Calculations with r2SCAN in the unnamed plane-wave code gave the lattice parameter b and transverse speed of sound of 15 crystals of space group P1, which are collected in the table below.

```
crystal        b (Å)  transverse speed of sound (km/s)
ScGaSiGeO7      5.18                               3.8
Na2H6SeSO10     5.58                               2.3
Ag2H6SeSO10     5.65                               1.4
ZnCdSn2As2P2    5.89                               2.6
Ga2CuAgTeSe3    5.91                               2.0
GaAg2BTeSe3     6.09                               1.8
MgGa2Te3Se      6.16                               1.9
PdPt3Te7Se      6.60                               1.8
ZnGa2CdCu2S6    6.62                               2.7
AlGa4InAs3P3    6.90                               3.2
Ga4In2As3P3     6.98                               3.0
In4Cu4TeSe3S4   7.00                               2.1
In2Cu2TeSeS2    7.07                               2.1
InCuTeS         7.20                               2.0
InAgTeSe        7.26                               1.7
```

Of the crystals in the table, ScGaSiGeO7 had the highest transverse speed of sound, at 3.8 km/s, and Ag2H6SeSO10 the lowest, at 1.4 km/s. Across these crystals, the lattice parameter b varied without any evident pattern with respect to the transverse speed of sound. A mean transverse speed of sound of 1.9 km/s was found for the 9 crystals that contain selenium, against 2.9 km/s for the rest.